Runs with PBE in VASP give the lattice parameter c, volume per atom and lattice parameter b of 6 crystals of space group Fddd that contain boron shown below. The atomic mass column needs no calculation. Each value derives from the formula.

| crystal | c (Å) | volume per atom (Å³) | mean atomic mass (u) | b (Å) |
|---|---|---|---|---|
| RuB2 | 8.15 | 8.97 | 40.90 | 6.62 |
| PrCr2B2 | 9.36 | 14.19 | 53.30 | 9.34 |
| DyV2B2 | 9.34 | 14.46 | 57.20 | 9.27 |
| NdMn2B2 | 9.63 | 13.52 | 55.15 | 9.06 |
| LaFe2B2 | 9.97 | 13.11 | 54.44 | 8.81 |
| TbV2B2 | 9.35 | 14.55 | 56.49 | 9.31 |

Sorting by lattice parameter b roughly sorts by volume per atom too: the larger the lattice parameter b, the larger the volume per atom, on the whole. Not every pair follows the rule. The lattice parameter b of PrCr2B2 is larger than that of DyV2B2, 9.34 Å against 9.27 Å, yet its volume per atom, 14.19 Å³, is smaller than that of DyV2B2, 14.46 Å³. The largest lattice parameter b belongs to PrCr2B2 (9.34 Å), the smallest to RuB2 (6.62 Å).

PBE usually gives volumes slightly larger than measured ones, and so densities slightly too low.